# Calculated volume per atom, maximum zone-centre phonon frequency without LO shift and density of crystals that contain silicon

This table collects PET-MAD-S 1.6 results for the volume per atom, maximum zone-centre phonon frequency without LO shift and density of 10 crystals that contain silicon. I performed the calculations with UPET. The mean atomic mass in the table is not a result of the calculations but follows directly from each formula.

<table>
<tr><th>crystal</th><th>volume per atom (Å³)</th><th>mean atomic mass (u)</th><th>max. phonon at Γ, no LO shift (cm⁻¹)</th><th>density (g/cm³)</th></tr>
<tr><td>Si3GeSn2Sb8 (Pm)</td><td>31.7</td><td>98</td><td>361.83</td><td>5.1</td></tr>
<tr><td>Si5Sn7 (C2)</td><td>28.4</td><td>81</td><td>423.35</td><td>4.7</td></tr>
<tr><td>CdAu2SiSe4 (I-4)</td><td>25.1</td><td>106</td><td>365.43</td><td>7.0</td></tr>
<tr><td>BaLaAuSi3 (Amm2)</td><td>24.1</td><td>93</td><td>435.62</td><td>6.4</td></tr>
<tr><td>PtSi (Pnma)</td><td>15.2</td><td>112</td><td>382.03</td><td>12.2</td></tr>
<tr><td>WSiC2 (P6_3mc)</td><td>11.4</td><td>59</td><td>794.24</td><td>8.6</td></tr>
<tr><td>Si4SnC5 (I-4)</td><td>11.4</td><td>29</td><td>809.74</td><td>4.3</td></tr>
<tr><td>HfSi5N8 (I-4)</td><td>10.5</td><td>31</td><td>985.66</td><td>4.9</td></tr>
<tr><td>Si4CN3 (Cmmm)</td><td>9.0</td><td>21</td><td>642.11</td><td>3.8</td></tr>
<tr><td>SiGeO4 (I4_1md)</td><td>8.6</td><td>27</td><td>897.09</td><td>5.3</td></tr>
</table>

As a rule, though not without exceptions, the crystals with a higher mean atomic mass are also those whose density is higher. An exception is found for Si3GeSn2Sb8 and WSiC2: the mean atomic mass of Si3GeSn2Sb8 is higher (98 u against 59 u), yet its density is lower (5.1 g/cm³ against 8.6 g/cm³). The atoms of Si3GeSn2Sb8 occupy more room than those of WSiC2 (31.7 Å³ against 11.4 Å³ per atom). Because density is the mean atomic mass divided by the volume per atom, this is why Si3GeSn2Sb8 is less dense, in spite of its heavier atoms. Si5Sn7 and SiGeO4 form a further counterexample. Here Si5Sn7 has the higher mean atomic mass, 81 u compared with 27 u for SiGeO4, whereas its density, 4.7 g/cm³, is lower than the 5.3 g/cm³ found for SiGeO4. The lower density of Si5Sn7 compared with SiGeO4 comes from its larger volume per atom, 28.4 Å³ against 8.6 Å³. Density equals the mean atomic mass over the volume per atom, so the extra room outweighs the heavier atoms of Si5Sn7. I find the highest density for PtSi and the lowest for Si4CN3, at 12.2 g/cm³ and 3.8 g/cm³ respectively. Averaged over the 3 crystals that contain tin, the density is 4.7 g/cm³. The remaining crystals average 6.9 g/cm³.